Debye temperature and Young's modulus for a set of crystals of the Cu3Au type that contain palladium

Quantum ESPRESSO 7.5 calculations with PBEsol gave the Debye temperature and Young's modulus of the 11 crystals of the Cu3Au type that contain palladium in the table. The mean atomic mass is taken from the formula, not computed.

| crystal | elastic Debye temperature (K) | Young's modulus (GPa) | mean atomic mass (u) |
|---|---|---|---|
| PdRu3 | 525.5 | 452 | 102 |
| PdRh3 | 445.4 | 334 | 104 |
| Pd3Ru | 391.7 | 262 | 105 |
| ScPd3 | 361.6 | 188 | 91 |
| TaPd3 | 283.2 | 165 | 125 |
| Pd3Pt | 280.8 | 168 | 129 |
| InPd3 | 276.2 | 134 | 109 |
| Pd3Pb | 270.1 | 151 | 132 |
| PdPt3 | 264.7 | 200 | 173 |
| HgPd3 | 232.4 | 114 | 130 |
| Cd3Pd | 219.5 | 82 | 111 |

Crystals with a higher Debye temperature tend to have a higher Young's modulus. Not every pair fits. Although the Debye temperature of TaPd3 is higher than that of PdPt3 (283.2 K, 264.7 K), its Young's modulus, 165 GPa, is lower than the 200 GPa of PdPt3. No crystal in the table exceeds PdRu3 in Young's modulus (452 GPa), and none falls below Cd3Pd (82 GPa).